Calculated values of density of states near the Fermi level and defect formation energy for 15 point defects in crystals that contain silicon are given below. All runs used PBEsol in Quantum ESPRESSO 7.5.

```
crystal      crystal structure                                                             defect  DOS within 0.4 eV of the Fermi level (states/eV per atom)  defect formation energy (eV)
CoNiSi4                   Pmmn                                Co-on-Ni antisite, cell of 24 atoms                                                       0.23                        −0.288
TiPdSi2                 Pmn2_1  Ti-on-Si antisite (next to 4 Pd, 4 Si and 3 Ti), cell of 32 atoms                                                       0.50                        −0.269
LaZn3Si2                P6/mmm                                       Si vacancy, cell of 35 atoms                                                       0.43                        −0.099
ZrHfMo2Si2              Pmc2_1                                Hf-on-Zr antisite, cell of 24 atoms                                                       0.46                         0.083
TaWMo2Si8                 Pmmm                                   O interstitial, cell of 25 atoms                                                       0.20                         0.406
CrSi                     P2_13                                Si-on-Cr antisite, cell of 32 atoms                                                       0.92                         0.409
WMoSi4                    Cmmm                                 W-on-Mo antisite, cell of 36 atoms                                                       0.13                         0.484
Ta4ZnSiC2                P-6m2                                  Ta interstitial, cell of 33 atoms                                                       0.39                         0.593
Ti3Al3Si2C4               P3m1                         Si vacancy (site 2 of 2), cell of 47 atoms                                                       0.27                         1.024
TiSi                      Cmmm                                       Si vacancy, cell of 31 atoms                                                       0.67                         1.038
SiGe2Sn                    R3m               Ge vacancy (next to 1 Si and 3 Sn), cell of 27 atoms                                                       0.22                         1.202
Co3NiSi4                    R3                                       Ni vacancy, cell of 31 atoms                                                       0.35                         1.307
ZnSiSbAs                   R3m                                  Zn interstitial, cell of 29 atoms                                                       0.17                         1.307
MoSiGe                    I4mm                                       Si vacancy, cell of 26 atoms                                                       0.40                         2.648
NbWSi4                    Cmmm          Si vacancy (next to 3 Nb, 5 Si and 2 W), cell of 35 atoms                                                       0.36                         3.415
```

In this table, knowing the density of states near the Fermi level of a crystal said little about its defect formation energy. The defects were neutral. Their energies were taken with atoms exchanged with the pure elements.